Crystals that contain germanium: refractive index, density and volume per atom

The table lists refractive index, density and volume per atom for 6 crystals that contain germanium. All values were obtained from LDA calculations in the unnamed plane-wave code.

| crystal | long-wavelength refractive index | density (g/cm³) | volume per atom (Å³) |
|---|---|---|---|
| HfGeO4 (F-43m) | 1.52 | 3.53 | 24.68 |
| GeO2 (P3_121) | 1.80 | 4.48 | 12.92 |
| SiGeO4 (Cmmm) | 1.96 | 5.43 | 8.39 |
| Si5GeN8 (I-4) | 2.19 | 3.99 | 9.67 |
| Si3Ge3N8 (Imm2) | 2.43 | 5.52 | 8.90 |
| Hf5GeN8 (I-4) | 2.95 | 10.31 | 12.40 |

A higher density mostly goes with a higher refractive index, though not in every case. An exception is GeO2, whose density of 4.48 g/cm³ exceeds that of Si5GeN8 (3.99 g/cm³), yet whose refractive index (1.80) is lower than that of Si5GeN8 (2.19). On average, refractive index is 1.76 for the 3 crystals that contain oxygen and 2.52 for the rest. We find the lowest refractive index for HfGeO4, 1.52, and the highest for Hf5GeN8, 2.95.